Calculated Fermi velocity and density of states near the Fermi level of crystals that contain tungsten

For 20 crystals that contain tungsten, the Fermi velocity and density of states near the Fermi level have been calculated with r2SCAN, using VASP. The results are collected in the table below.

```
crystal	structure	mean Fermi velocity (×10⁵ m/s)	DOS within 0.2 eV of the Fermi level (states/eV per atom)
AgW	CsCl type	3.919	1.17
AlCuRuW	Pmmm	5.507	0.41
HfWN2	P-3m1	4.382	0.20
WC	wurtzite	3.523	0.23
WP	I4_1md	4.902	0.50
HfWC2	P-6m2	7.372	0.30
TaW	Cmmm	6.480	0.73
CuPt2W	P4/mmm	6.134	0.43
WB	WC type	4.422	0.80
WMoC2	Pmm2	5.041	0.17
TiW2	Fmmm	4.761	0.92
TiWC	R3m	2.604	0.65
HfWC2	Pmm2	3.168	0.67
RhW	P4/mmm	7.931	0.44
HfWN2	P4/mmm	6.014	0.50
CuIrW2	Pmm2	4.186	0.61
AlW	Cmme	4.879	0.56
ReW3	Immm	6.477	0.58
AgW3	P2/m	3.852	0.62
TaW	CsCl type	6.906	0.71
```

For these crystals, density of states near the Fermi level and Fermi velocity appear to vary independently of each other. The density of states near the Fermi level ranges from 0.17 states/eV per atom for WMoC2 to 1.17 states/eV per atom for AgW.